Using PBE in CP2K, the ionisation energy and minimum direct gap were calculated for 10 films with (110) faces, and these values make up the table below. The crystal structures used here had already been relaxed with r2SCAN before these calculations were carried out.

```
crystal       crystal structure              film  ionisation energy (eV)  minimum direct gap (eV)
Rb2SiF6(110)              Fm-3m             6.1 Å                     8.0                      6.6
SiO2(110)                 I-42d             5.3 Å                     7.6                      4.5
LuPO4(110)             I4_1/amd             9.6 Å                     7.5                      4.7
Li2SiO3(110)             Cmc2_1             4.6 Å                     6.6                      4.3
RbBr(110)             rock salt             9.9 Å                     5.4                      3.7
GaCuS2(110)               I-42d            11.3 Å                     5.3                      1.3
Ge(110)                 diamond  14.3 Å, H-capped                     4.3                      0.9
ZrCoBi(110)        half-Heusler             8.8 Å                     4.0                      0.3
LaSO(110)                  Cmce            13.4 Å                     3.4                      1.8
Rb2Se(110)         antifluorite            17.2 Å                     3.3                      1.6
```

The ionisation energy and the minimum direct gap appear to be linked, since a higher ionisation energy generally comes with a larger minimum direct gap in this set. GaCuS2(110) does not follow this trend, however: its ionisation energy is higher than that of LaSO(110) (5.3 eV against 3.4 eV), yet its minimum direct gap, 1.3 eV, is smaller than the 1.8 eV of LaSO(110). The minimum direct gap ranges from 0.3 eV for ZrCoBi(110), which has the smallest minimum direct gap, up to 6.6 eV for Rb2SiF6(110), which has the largest minimum direct gap. The mean minimum direct gap of the other crystals is 2.0 eV, while the 3 that contain silicon reach a mean of 5.1 eV.